**Tabulated minimum direct gaps of crystals that contain tungsten**

Listed below are 17 crystals that contain tungsten together with their minimum direct gaps. These values were obtained from HSE06@PBE calculations in GPAW. The calculations were performed on structures that had been relaxed beforehand with rVV10. The mean atomic mass listed in the table is obtained from the formula and not from the calculations.

```
crystal	minimum direct gap (eV)	mean atomic mass (u)
WMoTe3S (P3m1)	1.13	116
WMo3Te8 (Pmm2)	1.27	124
WMoTe4 (Pmma)	1.28	132
WMo3Te6Se2 (P3m1)	1.35	116
WMoTe4 (P-6m2)	1.35	132
W2TeS3 (P3m1)	1.39	99
WMoSe4 (P-6m2)	1.69	99
WTeSe (P-3m1)	1.74	130
WMo3Se8 (P-6m2)	1.81	92
W2SeS3 (P3m1)	1.81	90
W3MoS8 (P-6m2)	2.05	75
W2MoS6 (Cm)	2.14	73
WO2 (R3m)	2.16	72
WMo3O12 (Pm)	3.94	41
ZnWO4 (I4_1/a)	3.95	52
ZnWO4 (P2/c)	4.61	52
ZnWO4 (C2/c)	5.04	52
```

As a rule, though not without exceptions, the crystals with the larger minimum direct gap are those with the lower mean atomic mass. One exception is WMoTe4 (P-6m2), compared with WMoTe3S. Although the minimum direct gap of WMoTe4 (P-6m2) is larger (1.35 eV against 1.13 eV), its mean atomic mass (132 u) is higher than that of WMoTe3S (116 u). A further exception concerns WTeSe and WMo3Te6Se2: WTeSe has the larger minimum direct gap (1.74 eV against 1.35 eV), yet its mean atomic mass (130 u) is higher than that of WMo3Te6Se2 (116 u). Separating the 3 crystals that contain zinc from the rest gives mean minimum direct gaps of 4.53 eV and 1.79 eV, respectively.